We calculate the maximum atomic spin moments of 10 crystals of four elements with PBEsol in SIESTA and collect the values in the table below. The mean atomic mass does not come from the calculations. It follows from the formula.

| crystal | structure | max. spin moment of an atom (μB) | mean atomic mass (u) |
|---|---|---|---|
| Mn2NiCuSb2 | P-4m2 | 3.89 | 79.3 |
| Ca3TiCoO6 | R-3c | 2.48 | 29.4 |
| Fe2NiPdB2 | Cm | 2.41 | 49.7 |
| Co3Ni4Pd8Pt | R3m | 1.96 | 91.1 |
| ScNi2RuO6 | R3 | 1.35 | 35.9 |
| Fe6Si3SnPb2 | P3m1 | 1.34 | 79.4 |
| ZrHf2VN4 | Cmmm | 1.21 | 69.4 |
| HfTiV2O8 | Pm | 1.01 | 38.0 |
| La2ScFeSe6 | Fm-3m | 0.93 | 85.2 |
| RuSnPb2O6 | P4/mmm | 0.77 | 73.0 |

The maximum atomic spin moment ranges from 0.77 μB for RuSnPb2O6 to 3.89 μB for Mn2NiCuSb2. The mean atomic mass and the maximum atomic spin moment show no clear relation in this table.

Crystals that contain nickel (4 of them) reach a mean maximum atomic spin moment of 2.40 μB, against 1.29 μB for the rest. Compare Mn2NiCuSb2 and Fe6Si3SnPb2: similar mean atomic masses (79.3 u, 79.4 u), clearly different maximum atomic spin moments (3.89 μB, 1.34 μB).